## Crystals that contain iodine: mean nearest-neighbour distance and band gap

14 crystals that contain iodine with their mean nearest-neighbour distance and band gap, calculated with rev-vdW-DF2 in VASP 6.6.1. Mean atomic mass: from the formula, not from the calculations.

```
crystal            mean nearest-neighbour distance (Å)  band gap (eV)  mean atomic mass (u)
IN2O (R-3m)                                       2.02            0.0                  42.7
LiFeI4 (C2/m)                                     2.77            0.0                  95.1
Ga2SbI (P-6m2)                                    2.79            0.0                  97.0
CdSnIBr3 (Cm)                                     2.87            2.0                  99.6
Sn2SbS2I3 (Cmcm)                                  2.91            0.7                 100.5
ZnI2 (CdI2 type)                                  2.85            1.8                 106.4
TiMnI6 (R3)                                       2.77            0.3                 108.0
BaIBr (P3m1)                                      3.31            3.7                 114.7
In2SbI (P-6m2)                                    3.00            0.0                 119.6
InI (Cmcm)                                        3.25            1.2                 120.9
BiSI (Pnma)                                       2.83            1.7                 122.6
TeI4 (I4_1/amd)                                   2.89            1.4                 127.0
SnPbI4 (C2/m)                                     3.21            1.9                 138.9
TlI (zinc blende)                                 3.39            2.4                 165.6
```

- TlI has the largest mean nearest-neighbour distance (3.39 Å), and IN2O has the smallest mean nearest-neighbour distance (2.02 Å).
- On the whole, the larger the mean nearest-neighbour distance, the higher the mean atomic mass.
- Against the trend, Sn2SbS2I3 has a larger mean nearest-neighbour distance than BiSI, 2.91 Å against 2.83 Å, while its mean atomic mass of 100.5 u is lower than the 122.6 u of BiSI.